The table lists the shear modulus, elastic constant C33 and elastic constant C12 of 12 crystals that contain nitrogen, calculated with PET-OMat-S in UPET.

```
crystal,shear modulus (GPa),C33 (GPa),C12 (GPa)
VMnN (I4_1md),77,129.8,63.23
Li12WMoN8 (P-4m2),73,156.6,46.94
TiVN2 (P4/mmm),156,545.9,223.93
Ga2InN3 (P-3m1),106,410.6,130.59
TiIn2CoN4 (P-6m2),32,151.7,124.59
V3Ga2Ni3N2 (P-4m2),74,289.1,130.53
ZrV2N3 (P-3m1),114,399.4,132.18
Ti3Mo2N5 (R-3m),112,407.3,193.92
Mg6Zn2PN (P4/mmm),25,107.2,23.64
NbCrN2 (P-6m2),165,670.6,148.49
TiNb3N4 (P-6m2),197,710.4,167.45
AlIn5N6 (P31m),63,235.2,96.57
```

The shear modulus was highest for TiNb3N4 (197 GPa) and lowest for Mg6Zn2PN (25 GPa). Crystals with a higher elastic constant C33 generally had a higher shear modulus, although the trend was not strict. For AlIn5N6 and VMnN, the relation was reversed: AlIn5N6 had the higher elastic constant C33 (235.2 GPa, compared with 129.8 GPa), yet its shear modulus (63 GPa) was lower than that of VMnN (77 GPa).